### Distance to the site's neighbours and change in volume per atom of point defects in crystals that contain germanium

For 11 point defects in crystals that contain germanium, the distance to the site's neighbours and change in volume per atom given here were computed with PBE, using GPAW.

```
crystal,crystal structure,defect,mean distance to neighbours (Å),change in volume (%)
Si11Ge,P3m1,"B-doped, cell of 48 atoms",2.109,-1.94
SiGe2,C2/m,12.5% Mn,2.431,0.41
Si3Ge5,Cm,16.7% P,2.436,0.15
SiGe2Pb,P-4m2,12.5% Ga,2.501,-2.10
SiGe7,Amm2,"As-doped, cell of 32 atoms",2.548,0.73
SiGe5Sn2,P3m1,20% Ga,2.572,-0.07
Si3Ge4C,Pm,12.5% Sb,2.610,3.49
WSiGe,I4mm,"V-doped, cell of 27 atoms",2.658,-0.49
CoGe,P2_13,"Cu-doped, cell of 32 atoms",2.677,0.86
Ru4Si3Ge,R3,25% Mn,2.695,-2.74
Si2Ge3Sn,P3m1,"Sb-doped, cell of 36 atoms",2.717,1.97
```

Whatever the change in volume per atom, the distance to the site's neighbours varies without any evident dependence on it in this set. The distance to the site's neighbours ranges from 2.109 Å for B-doped Si11Ge to 2.717 Å for Sb-doped Si2Ge3Sn.